Summary of surface energy and density of states near the Fermi level for films with (11-20) faces that contain bismuth

The following table gives the surface energy and density of states near the Fermi level of 7 films with (11-20) faces that contain bismuth, as calculated in VASP 6.6.1 with r2SCAN.

| crystal | crystal structure | film | surface energy (J/m²) | DOS within 0.2 eV of the Fermi level (states/eV per atom) |
|---|---|---|---|---|
| Hf4BiAsP2(11-20) | P-6m2 | 3.7 Å | 1.126 | 0.49 |
| CuAuSnBi(11-20) | P3m1 | 8.7 Å | 0.617 | 0.41 |
| InNi3Bi(11-20) | P-6m2 | 8.5 Å | 0.862 | 0.65 |
| Ni2BiAs(11-20) | P-6m2 | 7.6 Å | 0.805 | 0.62 |
| AgPtBi2(11-20) | P-3m1 | 8.9 Å | 0.670 | 0.44 |
| Sc2BiP(11-20) | P6_3/mmc | 9.4 Å | 1.178 | 0.53 |
| AgSnBi(11-20) | R-3m | 9.0 Å | 0.526 | 0.42 |

Of the crystals in the table, InNi3Bi(11-20) has the highest density of states near the Fermi level, at 0.65 states/eV per atom, and CuAuSnBi(11-20) has the lowest, at 0.41 states/eV per atom. The surface energy and the density of states near the Fermi level mostly move in the same direction. A crystal with a higher surface energy usually also has a higher density of states near the Fermi level. Comparing Hf4BiAsP2(11-20) with Ni2BiAs(11-20) shows an exception. The surface energy of Hf4BiAsP2(11-20) is higher (1.126 J/m² against 0.805 J/m²), while its density of states near the Fermi level is lower (0.49 states/eV per atom against 0.62 states/eV per atom).